# Density and volume per atom of crystals of two elements

For 10 crystals of two elements, the density and volume per atom were calculated with RPBE using VASP, and the results are collected in the table below. Unlike the other columns, the mean atomic mass was not calculated. It is fixed by the formula of each crystal.

| crystal | structure | mean atomic mass (u) | density (g/cm³) | volume per atom (Å³) |
|---|---|---|---|---|
| YSb | rock salt | 105.33 | 5.70 | 30.70 |
| CuPd | CsCl type | 84.98 | 9.99 | 14.13 |
| InP | zinc blende | 72.90 | 4.45 | 27.21 |
| CdS | zinc blende | 72.23 | 4.41 | 27.21 |
| BBr2 | I4/mmm | 56.87 | 3.46 | 27.26 |
| ZrB | rock salt | 51.02 | 5.65 | 15.00 |
| FeSi2 | P4/mmm | 37.34 | 4.89 | 12.69 |
| K2S | antifluorite | 36.75 | 1.65 | 37.01 |
| AlN | rock salt | 20.49 | 3.98 | 8.56 |
| Al2O3 | R-3c | 20.39 | 3.80 | 8.92 |

Crystals with a higher mean atomic mass tend to have a higher density as well, although the trend is not perfect. Compare InP with ZrB: InP has the higher mean atomic mass (72.90 u against 51.02 u) but the lower density (4.45 g/cm³ against 5.65 g/cm³). InP is less dense than ZrB even though its atoms are heavier. The reason is its larger volume per atom, 27.21 Å³ against 15.00 Å³, since density is simply mean atomic mass divided by volume per atom. CdS and FeSi2 also go against the trend. The mean atomic mass of CdS is higher than that of FeSi2 (72.23 u and 37.34 u respectively), but the density of CdS, at 4.41 g/cm³, is lower than the 4.89 g/cm³ found for FeSi2. Although the atoms of CdS are heavier, it is the less dense of the two because they take up more room: a volume per atom of 27.21 Å³ against 12.69 Å³ for FeSi2. Since density is the mean atomic mass divided by the volume per atom, this accounts for the difference. At the top of the range for density is CuPd, with 9.99 g/cm³. At the bottom is K2S, with 1.65 g/cm³.